## The density, lattice parameter c and formation energy of crystals of space group Cmmm that contain fluorine

The following table gathers calculated density, lattice parameter c and formation energy for 7 crystals of space group Cmmm that contain fluorine. The calculations were performed in the unnamed code at the PBE level. The mean atomic mass depends only on the formula and is therefore not a calculated quantity.

```json
[
  {"crystal": "CoNiF4", "density (g/cm³)": 4.6, "c (Å)": 3.149, "formation energy (eV/atom)": -1.714, "mean atomic mass (u)": 32.27},
  {"crystal": "FeNiF4", "density (g/cm³)": 4.4, "c (Å)": 3.207, "formation energy (eV/atom)": -1.811, "mean atomic mass (u)": 31.75},
  {"crystal": "Li2AgF4", "density (g/cm³)": 3.7, "c (Å)": 3.306, "formation energy (eV/atom)": -2.112, "mean atomic mass (u)": 28.25},
  {"crystal": "InCuF4", "density (g/cm³)": 4.8, "c (Å)": 3.374, "formation energy (eV/atom)": -1.915, "mean atomic mass (u)": 42.39},
  {"crystal": "Na2AgF4", "density (g/cm³)": 3.4, "c (Å)": 3.660, "formation energy (eV/atom)": -1.967, "mean atomic mass (u)": 32.83},
  {"crystal": "Cu2AgF4", "density (g/cm³)": 4.9, "c (Å)": 3.708, "formation energy (eV/atom)": -1.145, "mean atomic mass (u)": 44.42},
  {"crystal": "K2AgF4", "density (g/cm³)": 3.1, "c (Å)": 3.822, "formation energy (eV/atom)": -1.985, "mean atomic mass (u)": 37.44}
]
```

On the whole, crystals with a higher formation energy also have a higher density, though the tendency is not without exceptions. Compare CoNiF4 with InCuF4: the formation energy is higher for CoNiF4 (-1.714 eV/atom, against -1.915 eV/atom), whereas the density is lower (4.6 g/cm³, against 4.8 g/cm³). The extremes of formation energy are found in Cu2AgF4 (-1.145 eV/atom) and Li2AgF4 (-2.112 eV/atom).